Calculations with PET-OMAD-S in UPET gave the volume per atom and density shown here. The table contains 10 crystals that contain copper. The mean atomic mass follows directly from the formula of each crystal.

```
crystal             volume per atom (Å³)  mean atomic mass (u)  density (g/cm³)
AlGa3Cu4O8 (P-3m1)                  10.7                    39             6.02
Sr2Cu3O5 (Immm)                     12.2                    45             6.09
CoCuSi2 (Pmc2_1)                    12.2                    45             6.09
V6Cu2CO (P4/mmm)                    11.6                    46             6.62
Al6Cu3Ir (P3m1)                     14.8                    54             6.10
Al2Cu2Se3S (C2)                     20.4                    56             4.58
Ga3Cu2 (P-3m1)                      14.9                    67             7.49
TlCu4S3 (P4/mmm)                    16.7                    69             6.88
In3Cu3Sn2 (P4mm)                    19.5                    97             8.22
Cu2HgSnTe4 (I-42m)                  29.7                   120             6.70
```

The volume per atom mostly rises with the mean atomic mass. Crystals with a higher mean atomic mass usually show a larger volume per atom. TlCu4S3 and Al2Cu2Se3S form an exception. The mean atomic mass of TlCu4S3 is 69 u, against 56 u for Al2Cu2Se3S. The volume per atom of TlCu4S3 is 16.7 Å³, which is smaller than the 20.4 Å³ of Al2Cu2Se3S. A mean volume per atom of 11.5 Å³ holds for the 3 crystals that contain oxygen. The remaining crystals give a mean of 18.3 Å³.